**Net spin moments per atom of selected crystals that contain sulfur**

Using HSE06 within the unnamed code, we calculated the net spin moments per atom of 15 crystals that contain sulfur. The results are collected in the table. The crystal structures entering these calculations had been optimized with PBE. The mean atomic mass requires no calculation and is obtained from the chemical formula.

\begin{tabular}{lrrr}
\hline
crystal & structure & mean atomic mass (u) & net moment per atom (μB) \\
\hline
MnS & NiAs type & 43 & 0.000 \\
Na3LiFe4S8 & P1 & 35 & 0.000 \\
FeAuSO & Cmme & 75 & 0.000 \\
FeS & I-4m2 & 44 & 0.000 \\
ReSnS4 & Imma & 72 & 0.179 \\
VPbS3 & P6\_3/mmc & 71 & 0.200 \\
KCrP2S7 & C2 & 34 & 0.273 \\
V2In2S3O3 & C2 & 48 & 0.400 \\
VCuS2 & P-3m1 & 45 & 0.500 \\
VMnB2S6 & R-3 & 32 & 0.600 \\
MnCu2SnS4 & I-42m & 54 & 0.625 \\
ErAgSO & I-4m2 & 81 & 0.733 \\
NaNdS2 & R-3m & 58 & 0.750 \\
ZnCr2S4 & spinel & 43 & 0.857 \\
Mn3TeS2 & P3m1 & 59 & 2.500 \\
\hline
\end{tabular}

No consistent trend connects the mean atomic mass with the net spin moment per atom in the present data. The 3 crystals that contain iron have a mean net spin moment per atom of 0.000 μB, compared with 0.635 μB for the remaining entries.